Calculations with PBEsol, run in GPAW, supplied the density of states near the Fermi level and mean nearest-neighbour distance of the 6 films with (111) faces that contain cadmium collected in the table below.

\begin{tabular}{lrrrr}
\hline
crystal & crystal structure & film & DOS within 0.2 eV of the Fermi level (states/eV per atom) & mean nearest-neighbour distance (Å) \\
\hline
Cd(111) & fcc & 12.6 Å & 0.36 & 3.0834 \\
Li2ZnCd(111) & – & 8 Å, Zn at the surface & 0.48 & 2.7092 \\
Zr3Cd(111) & – & 8 Å, Cd at the surface & 1.51 & 3.0464 \\
Mg2Zr9Cd(111) & – & 8 Å, Mg at the surface & 1.63 & 3.0306 \\
Zr9Al2Cd(111) & – & 8 Å, Al at the surface & 1.74 & 3.0272 \\
LiCd(111) & Fd-3m & 11.5 Å & 0.46 & 2.7911 \\
\hline
\end{tabular}

Li2ZnCd(111) has the smallest mean nearest-neighbour distance in the table (2.7092 Å), and Cd(111) the largest (3.0834 Å). Knowing the mean nearest-neighbour distance of a crystal here says little about its density of states near the Fermi level, as the two do not follow each other in any clear way.